**Elastic constant C44, elastic constant C12 and mean nearest-neighbour distance for a set of crystals of space group P3m1**

This table summarises the elastic constant C44, elastic constant C12 and mean nearest-neighbour distance of 13 crystals of space group P3m1. The values are not measured but were calculated with MACE-MPA-0+D3(BJ) in MACE 0.3.16.

```
crystal      C44 (GPa)  C12 (GPa)  mean nearest-neighbour distance (Å)
Ga7InSe8         12.27         26                                 2.48
Ga2Tl2TeSe3       5.79         23                                 2.63
Ga3In5Te8        10.36         21                                 2.71
Zn5HgS6          21.03         61                                 2.35
Ga5InAs6         24.39         53                                 2.48
MgZn2Se3         16.43         48                                 2.48
AlGa2Sb3         22.22         40                                 2.65
Mg3Zn2CdO6       29.28        101                                 1.99
Bi2TeSe          26.61         28                                 3.01
ScAlInN3        111.78        154                                 2.17
Al2SeS            3.06         32                                 2.38
GdScO3           80.19        156                                 2.17
InSiCN           58.09        115                                 1.90
```

In general, the elastic constant C12 decreases as the mean nearest-neighbour distance increases, although the correspondence is not strict. AlGa2Sb3 departs from this trend. Its mean nearest-neighbour distance is larger than that of Ga7InSe8 (2.65 Å against 2.48 Å), yet its elastic constant C12 is higher (40 GPa against 26 GPa). Another such case is that of Ga5InAs6 and Al2SeS. The mean nearest-neighbour distance of Ga5InAs6, 2.48 Å, is larger than that of Al2SeS, 2.38 Å, whereas the elastic constant C12 of Ga5InAs6 (53 GPa) is higher than that of Al2SeS (32 GPa). The mean nearest-neighbour distance ranges from 1.90 Å for InSiCN to 3.01 Å for Bi2TeSe.